Calculated band gap, ionisation energy and electron affinity for films that contain tin

Listed below are 8 films that contain tin with their band gap, ionisation energy and electron affinity. All values were calculated with HSE06@PBE in GPAW 26.7.0. The crystal structures had been relaxed with PBE before these calculations were made.

| crystal | crystal structure | film | band gap (eV) | ionisation energy (eV) | electron affinity (eV) |
|---|---|---|---|---|---|
| GeSnO4(100) | Cmmm | 9.8 Å | 1.95 | 9.11 | 7.2 |
| Tl2SnCl6(111) | Fm-3m | 11.9 Å | 3.81 | 8.26 | 4.4 |
| SiSnC2(11-20) | R3m | 10.0 Å | 1.08 | 5.49 | 4.4 |
| HfSnO4(100) | C2/m | 10.5 Å | 3.27 | 7.31 | 4.0 |
| SnS(010) | Pnma | 8.1 Å | 1.63 | 5.48 | 3.9 |
| Cd2SnF6(100) | I4/mmm | 5.9 Å | 2.87 | 6.66 | 3.8 |
| Ge2Sn2Te3Se(010) | Cm | 4.3 Å | 1.22 | 4.91 | 3.7 |
| GeSnN2(010) | Ima2 | 7.8 Å | 1.91 | 5.02 | 3.1 |

A tendency can be seen for the electron affinity to be larger where the ionisation energy is higher. An exception is seen with HfSnO4(100) and SiSnC2(11-20): HfSnO4(100) has the higher ionisation energy (7.31 eV against 5.49 eV), yet its electron affinity (4.0 eV) is smaller than that of SiSnC2(11-20) (4.4 eV). The highest ionisation energy in the table is found for GeSnO4(100) (9.11 eV), and the lowest for Ge2Sn2Te3Se(010) (4.91 eV).